Calculated maximum shift of a host atom and outward shift of the neighbours for point defects in crystals that contain arsenic

For 9 point defects in crystals that contain arsenic, the table gives the maximum shift of a host atom and outward shift of the neighbours as calculated with PBEsol in the unnamed code.

```json
[
  {"crystal": "Al5Ga3AsP7", "crystal structure": "R3m", "defect": "P vacancy (site 3 of 7), cell of 47 atoms", "max. shift of a host atom (Å)": 0.488, "mean outward shift of neighbours (Å)": -0.181},
  {"crystal": "ZrRuAs", "crystal structure": "P-62m", "defect": "Ru vacancy, cell of 26 atoms", "max. shift of a host atom (Å)": 0.155, "mean outward shift of neighbours (Å)": -0.006},
  {"crystal": "GaInBiAs", "crystal structure": "R3m", "defect": "As vacancy, cell of 27 atoms", "max. shift of a host atom (Å)": 1.622, "mean outward shift of neighbours (Å)": -0.555},
  {"crystal": "Al3Ga4InSb6As2", "crystal structure": "Pm", "defect": "Sb vacancy (site 4 of 6), cell of 31 atoms", "max. shift of a host atom (Å)": 0.632, "mean outward shift of neighbours (Å)": -0.273},
  {"crystal": "GaIn5SbAs5", "crystal structure": "P3m1", "defect": "In vacancy (site 1 of 5), cell of 47 atoms", "max. shift of a host atom (Å)": 0.532, "mean outward shift of neighbours (Å)": -0.343},
  {"crystal": "GaIn3As4", "crystal structure": "Amm2", "defect": "As vacancy (next to 2 Ga and 2 In), cell of 31 atoms", "max. shift of a host atom (Å)": 0.553, "mean outward shift of neighbours (Å)": -0.037},
  {"crystal": "Sr2Au2AsP", "crystal structure": "P-6m2", "defect": "Au vacancy (next to 3 P), cell of 23 atoms", "max. shift of a host atom (Å)": 0.098, "mean outward shift of neighbours (Å)": 0.018},
  {"crystal": "Ga2SbAs", "crystal structure": "P-4m2", "defect": "Ga-on-Sb antisite, +2.4% biaxial strain in the (001) plane, cell of 32 atoms", "max. shift of a host atom (Å)": 0.170, "mean outward shift of neighbours (Å)": -0.165},
  {"crystal": "Al2Ga4AsP5", "crystal structure": "Pmm2", "defect": "Ga-on-P antisite (site 5 of 5), cell of 48 atoms", "max. shift of a host atom (Å)": 0.165, "mean outward shift of neighbours (Å)": 0.093}
]
```

On the whole, the outward shift of the neighbours is smaller where the maximum shift of a host atom is larger. Against this tendency, the As vacancy in GaIn3As4 has a larger maximum shift of a host atom than the P vacancy in Al5Ga3AsP7 (0.553 Å against 0.488 Å) and still a larger outward shift of the neighbours (-0.037 Å against -0.181 Å).